Below you will find 12 films that contain phosphorus, together with their ionisation energy, mean nearest-neighbour distance and surface energy. These numbers were calculated using the unnamed code and PBEsol.

| crystal | crystal structure | film | ionisation energy (eV) | mean nearest-neighbour distance (Å) | surface energy (J/m²) |
|---|---|---|---|---|---|
| CdPbAsP(010) | Cc | 4.3 Å | 5.17 | 2.539 | 0.451 |
| AlIn4As2P3(11-20) | R3m | 8.3 Å | 5.22 | 2.492 | 0.603 |
| GaIn3P4(010) | Cm | 8.2 Å | 5.27 | 2.434 | 0.689 |
| AlGa4P5(11-20) | R3m | 3.9 Å | 5.68 | 2.285 | 0.727 |
| Al2InAs2P(100) | I-4m2 | 8.1 Å | 5.19 | 2.431 | 0.740 |
| GaInP2(110) | Pmn2_1 | 3.6 Å | 4.75 | 2.316 | 0.779 |
| Ga2InAsP2(010) | Imm2 | 18.0 Å | 5.01 | 2.399 | 0.845 |
| AlGaInP3(010) | Imm2 | 5.9 Å | 5.34 | 2.389 | 0.899 |
| Al2GaAsP2(010) | Imm2 | 9.8 Å | 5.41 | 2.361 | 0.902 |
| Mg3P2(11-20) | P-3m1 | 6.2 Å | 4.66 | 2.551 | 0.990 |
| La5As4P(100) | Immm | 4.3 Å | 3.52 | 2.811 | 1.025 |
| AlBP2(010) | Cm | 6.6 Å | 5.25 | 2.002 | 1.031 |

There is no clear link between the ionisation energy and the surface energy among these crystals. Of the crystals in the table, AlBP2(010) has the highest surface energy, at 1.031 J/m², and CdPbAsP(010) has the lowest, at 0.451 J/m².